Calculations with r2SCAN+rVV10 in the unnamed plane-wave code supply the mean nearest-neighbour distance and band gap of the 11 crystals of space group R-3m that contain sulfur gathered in the following table. The mean atomic mass in the table is not a result of the calculations but follows from the formula.

| crystal | mean nearest-neighbour distance (Å) | band gap (eV) | mean atomic mass (u) |
|---|---|---|---|
| GaS | 2.33 | 1.945 | 50.89 |
| CrAl3Cd2S8 | 2.43 | 1.795 | 43.87 |
| HfS2 | 2.54 | 1.422 | 80.87 |
| Cr3AlCd2S8 | 2.43 | 1.478 | 47.45 |
| TiS2 | 2.42 | 0.164 | 37.33 |
| ZrS2 | 2.56 | 1.238 | 51.78 |
| Li2Pd3SO8 | 1.82 | 0.000 | 35.23 |
| Cd2SeS | 2.75 | 0.225 | 83.96 |
| Pb2SeS | 3.00 | 0.570 | 131.36 |
| Sb2TeS2 | 2.77 | 0.893 | 87.05 |
| MnS2 | 2.34 | 0.457 | 39.69 |

Across the table, the mean nearest-neighbour distance is largest for Pb2SeS (3.00 Å) and smallest for Li2Pd3SO8 (1.82 Å). Where the mean nearest-neighbour distance is larger, the mean atomic mass is usually higher too. An exception appears with CrAl3Cd2S8 and GaS. Although CrAl3Cd2S8 has the larger mean nearest-neighbour distance (2.43 Å against 2.33 Å), its mean atomic mass of 43.87 u is lower than the 50.89 u of GaS. In the series TiS2 2.42 Å, ZrS2 2.56 Å, HfS2 2.54 Å, the mean nearest-neighbour distance follows no steady direction.